The table lists density of states near the Fermi level, distance to the site's neighbours and change in volume per atom for 14 boron-doped crystals, calculated with PBEsol in VASP 6.6.1.

```
crystal	crystal structure	defect	DOS within 0.4 eV of the Fermi level (states/eV per atom)	mean distance to neighbours (Å)	change in volume (%)
ZrHf3N4	P4/mmm	B-doped, cell of 32 atoms	0.285	2.27	1.2
LaC2	I4/mmm	B-doped, cell of 24 atoms	0.312	1.41	1.2
Hf2Nb2PC2N	I4/mmm	B-doped, cell of 32 atoms	0.365	2.24	1.1
SiC	Pm	B-doped, cell of 24 atoms	0.053	1.94	1.1
HfN	zinc blende	B-doped, cell of 32 atoms	0.324	2.23	0.9
ZrC	P6_3/mmc	B-doped, cell of 32 atoms	0.161	2.32	0.8
ZrHfCN	R3m	B-doped, cell of 28 atoms	0.240	2.32	0.8
Zr2CS	P6_3/mmc	B-doped, cell of 32 atoms	0.212	2.35	0.7
Si4SnC	P3m1	B-doped, −1.6% biaxial strain in the (0001) plane, cell of 24 atoms	0.222	2.14	0.7
WN	wurtzite	B-doped, cell of 36 atoms	0.565	2.37	0.7
TaNbC2	R-3m	B-doped, cell of 28 atoms	0.331	2.25	0.6
Ta2C	CdI2 type	B-doped, cell of 27 atoms	0.312	2.21	0.5
Nb2InC	P6_3/mmc	B-doped, cell of 32 atoms	0.423	2.21	0.5
Ta2GaC	P6_3/mmc	B-doped, cell of 32 atoms	0.340	2.19	0.5
```

The largest distance to the site's neighbours belongs to B-doped WN (2.37 Å), the smallest to B-doped LaC2 (1.41 Å). The distance to the site's neighbours does not follow the density of states near the Fermi level in any clear way.